The table below lists the volume per atom, longitudinal speed of sound and elastic constant C33 of 15 crystals of space group R-3m, calculated with PET-OMAD-S in UPET.

| crystal | volume per atom (Å³) | longitudinal speed of sound (km/s) | C33 (GPa) |
|---|---|---|---|
| InAgSe2 | 21.7 | 3.721 | 89.99 |
| InSbS2 | 23.6 | 3.735 | 55.53 |
| GaB12C2 | 7.8 | 11.744 | 524.70 |
| TiCu | 13.8 | 4.796 | 221.80 |
| AlB12C2 | 7.7 | 12.806 | 529.32 |
| ScAlBi2 | 26.0 | 3.314 | 78.62 |
| Al3Ag | 16.2 | 5.301 | 133.74 |
| Ta2CS | 13.4 | 4.840 | 282.63 |
| Ta2Nb3P5 | 16.0 | 5.659 | 241.77 |
| AlInBi2 | 27.7 | 2.860 | 54.78 |
| SnN3 | 10.7 | 4.928 | 191.67 |
| Hf5C2N3 | 11.7 | 5.891 | 428.04 |
| RbInSe2 | 28.2 | 3.442 | 68.23 |
| SrSi2 | 24.2 | 5.737 | 120.45 |
| Zr5Al2C3 | 16.1 | 6.465 | 199.78 |

At 529.32 GPa, the elastic constant C33 of AlB12C2 is the highest listed here. The lowest value, 54.78 GPa, is that of AlInBi2. As a rule, though with some exceptions, the crystals with the larger volumes per atom have the lower elastic constants C33.

Ta2Nb3P5 goes against this trend. Its volume per atom is larger than that of SnN3, 16.0 Å³ against 10.7 Å³. Yet its elastic constant C33 is higher, 241.77 GPa against 191.67 GPa. Averaged over the 5 crystals that contain carbon, the elastic constant C33 is 392.89 GPa, compared with 125.66 GPa for the rest.